**The distance to the site's neighbours and substitution energy of point defects in crystals that contain copper, calculated**

Calculated values of distance to the site's neighbours and substitution energy follow for 10 point defects in crystals that contain copper. Method: SevenNet-l3i5. Program: SevenNet 0.13.0.

```json
[
  {"crystal": "MgCu4Sn", "crystal structure": "F-43m", "defect": "Bi-doped, cell of 24 atoms", "mean distance to neighbours (Å)": 3.03, "substitution energy (eV)": 0.494},
  {"crystal": "GaCuTe2", "crystal structure": "R-3m", "defect": "Ag-doped, cell of 28 atoms", "mean distance to neighbours (Å)": 2.92, "substitution energy (eV)": -0.074},
  {"crystal": "Cu3Pt", "crystal structure": "Cu3Au type", "defect": "Zn-doped, cell of 32 atoms", "mean distance to neighbours (Å)": 2.62, "substitution energy (eV)": 0.428},
  {"crystal": "CuSn3O4", "crystal structure": "–", "defect": "P-doped, sheet, cell of 32 atoms", "mean distance to neighbours (Å)": 2.61, "substitution energy (eV)": 3.446},
  {"crystal": "CuAgHgSiSe4", "crystal structure": "I-4", "defect": "Zn-doped, cell of 32 atoms", "mean distance to neighbours (Å)": 2.59, "substitution energy (eV)": -0.660},
  {"crystal": "CuInS2", "crystal structure": "I-42d", "defect": "Se-doped, cell of 32 atoms", "mean distance to neighbours (Å)": 2.55, "substitution energy (eV)": 0.123},
  {"crystal": "Be2Cu", "crystal structure": "cubic Laves", "defect": "Ni-doped, cell of 24 atoms", "mean distance to neighbours (Å)": 2.49, "substitution energy (eV)": -0.814},
  {"crystal": "Cu2PS4", "crystal structure": "I-42m", "defect": "Sb-doped, cell of 56 atoms", "mean distance to neighbours (Å)": 2.39, "substitution energy (eV)": 1.028},
  {"crystal": "CdCu2SiS4", "crystal structure": "Pmn2_1", "defect": "Ge-doped, cell of 32 atoms", "mean distance to neighbours (Å)": 2.27, "substitution energy (eV)": 0.888},
  {"crystal": "MnCu2SnS4", "crystal structure": "I-42m", "defect": "Ni-doped, cell of 32 atoms", "mean distance to neighbours (Å)": 2.24, "substitution energy (eV)": 0.245}
]
```

The smallest distance to the site's neighbours is that of Ni-doped MnCu2SnS4, 2.24 Å. The largest is that of Bi-doped MgCu4Sn, 3.03 Å. The substitution energy and the distance to the site's neighbours appear unrelated across this table. Among the crystals, the 4 that contain sulfur average 2.36 Å in distance to the site's neighbours. The others average 2.71 Å.